I ran PBE calculations in GPAW for 6 crystals of space group Im-3m, and the table below gives the band gaps that came out of them. The geometries come from an earlier relaxation with LDA, not from these calculations. The mean atomic mass is listed only for reference, since it follows from the formula rather than from the calculations.

| crystal | band gap (eV) | mean atomic mass (u) |
|---|---|---|
| Fe7Pt | 0.00 | 73.25 |
| Fe7Pd | 0.00 | 62.17 |
| Fe7Co | 0.00 | 56.23 |
| Na4TaNb3O12 | 1.86 | 37.18 |
| Na4Ta3NbO12 | 2.19 | 45.99 |
| Rb4Ca3CdCl12 | 4.73 | 50.00 |

The mean atomic mass tends to move opposite to the band gap, in the sense that crystals whose band gap is larger mostly have a lower mean atomic mass. Not every pair fits, though. Rb4Ca3CdCl12 has a band gap of 4.73 eV and Na4TaNb3O12 one of 1.86 eV, so Rb4Ca3CdCl12 is the one with the larger band gap, and still its mean atomic mass of 50.00 u is higher than the 37.18 u of Na4TaNb3O12.